This table covers 10 crystals that contain boron. Its columns give the band gap, density of states near the Fermi level and volume per atom. The numbers come from TM calculations run in VASP.

\begin{tabular}{lrrr}
\hline
crystal & band gap (eV) & DOS within 0.2 eV of the Fermi level (states/eV per atom) & volume per atom (Å³) \\
\hline
BP (WC type) & 0.00 & 0.3 & 9.986 \\
ScB2 (P6/mmm) & 0.00 & 0.3 & 9.929 \\
VCrB2 (Amm2) & 0.00 & 0.5 & 8.548 \\
VMoB2 (Amm2) & 0.00 & 0.5 & 9.629 \\
VWB2 (Amm2) & 0.00 & 0.4 & 9.651 \\
BP (NiAs type) & 0.00 & 0.3 & 9.927 \\
ReB3 (R-3m) & 0.00 & 0.3 & 8.982 \\
CrB3 (R-3m) & 0.00 & 0.2 & 7.793 \\
TiVB2 (Amm2) & 0.00 & 0.5 & 9.680 \\
MoB3 (R-3m) & 0.00 & 0.1 & 9.073 \\
\hline
\end{tabular}

Let us start with the volume per atom. BP (WC type) has the largest volume per atom in the table, at 9.986 Å³. CrB3 has the smallest, at 7.793 Å³. Sorting the crystals by volume per atom does not sort them by density of states near the Fermi level. No clear link between the two appears here.